Calculated values of the surface energy, electron affinity, mean nearest-neighbour distance and band gap are reported for 9 films with (110) faces that contain tellurium. All calculations were performed with VASP 6.6.1 at the PBEsol level.

| crystal | crystal structure | film | surface energy (J/m²) | electron affinity (eV) | mean nearest-neighbour distance (Å) | band gap (eV) |
|---|---|---|---|---|---|---|
| Na2Te(110) | antifluorite | 10.2 Å | 0.294 | 2.579 | 3.0697 | 2.12 |
| Pb2TeS(110) | P4/mmm | 9.4 Å | 0.226 | 4.151 | 2.9509 | 0.15 |
| Pb2TeSe(110) | P4mm | 9.5 Å | 0.252 | 4.090 | 2.9407 | 0.45 |
| InTe(110) | C2/m | 8.3 Å | 0.216 | 4.792 | 2.9034 | 0.39 |
| HgCdTe2(110) | Pmc2_1 | 11.9 Å | 0.186 | 4.303 | 2.7705 | 0.76 |
| Li2Te(110) | antifluorite | 11.5 Å | 0.380 | 2.565 | 2.7476 | 2.53 |
| CdTe(110) | zinc blende | 4.6 Å | 0.234 | 3.368 | 2.7422 | 1.99 |
| LiAgTe(110) | half-Heusler | 4.6 Å | 0.274 | 2.946 | 2.7252 | 1.44 |
| BeTe(110) | zinc blende | 6.0 Å | 0.547 | 4.397 | 2.3823 | 1.05 |

In most cases, the electron affinity is smaller where the band gap is larger. This tendency is not followed by BeTe(110) and Pb2TeS(110). Although the band gap of BeTe(110) is larger (1.05 eV against 0.15 eV), its electron affinity of 4.397 eV is larger than the 4.151 eV of Pb2TeS(110). The largest electron affinity is found for InTe(110) (4.792 eV), the smallest for Li2Te(110) (2.565 eV).